# Calculated density, density of states near the Fermi level and formation energy for a set of crystals that contain germanium

I calculated the density, density of states near the Fermi level and formation energy of 7 crystals that contain germanium with r2SCAN in the unnamed plane-wave code. The results are in the table. The mean atomic mass is not an output of the calculations but is fixed by the formula.

| crystal | structure | density (g/cm³) | DOS within 0.2 eV of the Fermi level (states/eV per atom) | mean atomic mass (u) | formation energy (eV/atom) |
|---|---|---|---|---|---|
| TiVGe | P-62m | 6.27 | 0.740 | 57 | -0.3977 |
| ScCdGe | P6_3mc | 6.47 | 0.428 | 77 | -0.3675 |
| Nb3Ru3Si2GeSn | Pm | 8.05 | 0.493 | 83 | -0.2957 |
| TaWGe | P4/nmm | 14.80 | 0.618 | 146 | -0.0387 |
| Ta2NbGe3 | P-3m1 | 10.39 | 0.609 | 112 | 0.0040 |
| CdGeAsP | R3m | 4.92 | 0.314 | 73 | 0.0380 |
| Si2GeSn | P-6m2 | 4.26 | 0.105 | 62 | 0.1333 |

As a tendency, a higher density goes with a higher mean atomic mass. An exception is TiVGe: its density is higher than that of CdGeAsP (6.27 g/cm³ against 4.92 g/cm³), yet its mean atomic mass is lower (57 u against 73 u). Although its atoms are heavier, CdGeAsP is less dense than TiVGe, because its volume per atom is larger: 24.5 Å³ against 15.1 Å³. Density is mean atomic mass over volume per atom, so the extra room outweighs the extra mass. The density is highest for TaWGe (14.80 g/cm³) and lowest for Si2GeSn (4.26 g/cm³).